**Computed maximum atomic spin moment, work function and density of states near the Fermi level for films that contain iron**

Each of the 7 films that contain iron below appears with its maximum atomic spin moment, work function and density of states near the Fermi level. The values come from calculations with PBEsol in VASP 6.6.1.

```
crystal        crystal structure                    film  max. spin moment of an atom (μB)  work function (eV)  DOS within 0.2 eV of the Fermi level (states/eV per atom)
MnFeNi(110)                 I4mm                   5.2 Å                             3.703                 4.5                                                        1.2
MnFeRh2(110)                   –  8 Å, Fe at the surface                             3.232                 4.9                                                        1.1
FePt(101)                 P4/mmm                   4.4 Å                             3.124                 4.9                                                        1.0
Fe3Ni2Pt(100)               C2/m                   7.7 Å                             2.983                 4.3                                                        0.9
FeCo(001)                   Imma                  15.9 Å                             2.806                 5.0                                                        0.8
FeSn2(101)                I4/mcm                   8.1 Å                             2.085                 4.2                                                        0.8
FeCoB2(100)               Pmn2_1                   9.0 Å                             1.969                 5.1                                                        0.6
```

The density of states near the Fermi level and the maximum atomic spin moment mostly rise together in this table. Of all entries, MnFeNi(110) shows the largest maximum atomic spin moment (3.703 μB), while FeCoB2(100) shows the smallest (1.969 μB).